Results for crystals that contain scandium: band gaps

Values of band gaps for 16 crystals that contain scandium are given below. They were calculated with VASP at the mBJ level. The geometries used here come from a prior PBEsol relaxation. The mean atomic mass is not a calculated result. It follows from the formula.

```
crystal,mean atomic mass (u),band gap (eV)
YScO3 (R3),36.4,5.58
ScAlN2 (C2/m),25.0,1.75
YSc3GaN5 (Cm),36.4,1.45
ScNbSi2 (Pmn2_1),48.5,0.00
ScInSi2O7 (C2/c),29.8,5.80
ScAl2InN4 (P2/m),33.7,2.70
YScAl2O6 (I-42m),28.4,4.17
ScGa2InO6 (Cm),39.5,4.30
YSc4Al2N7 (Cm),30.1,1.40
ScAlB2N4 (Pm),18.7,2.98
ScAlBi2O6 (P4/mmm),58.6,1.91
ScN (P6_3/mmc),29.5,1.42
Sc2AlGaN4 (Cm),30.3,2.00
Y3Sc2GaN6 (Cm),42.5,1.64
Sc4Al3GaN8 (Pm),27.7,1.65
MgSc2ZrO6 (P2_1/c),30.1,4.85
```

ScInSi2O7 has the largest band gap in the table, at 5.80 eV. ScNbSi2 has the smallest, at 0.00 eV. No clear link between the band gap and the mean atomic mass is seen here.